All values in the table were calculated with PBE using VASP. They cover the lattice parameter a and density of 7 crystals of space group Cmme that contain molybdenum.

| crystal | a (Å) | density (g/cm³) |
|---|---|---|
| WMo | 3.17 | 14.5 |
| CoMoSi4 | 4.52 | 5.8 |
| RuMoSi4 | 4.53 | 6.4 |
| TiMoSi4 | 4.55 | 5.1 |
| WMoSi4 | 4.56 | 8.0 |
| NbMoSi4 | 4.61 | 5.9 |
| ZrTaMo | 4.93 | 10.9 |

The density does not follow the lattice parameter a in any clear way. The largest lattice parameter a belongs to ZrTaMo and the smallest lattice parameter a to WMo.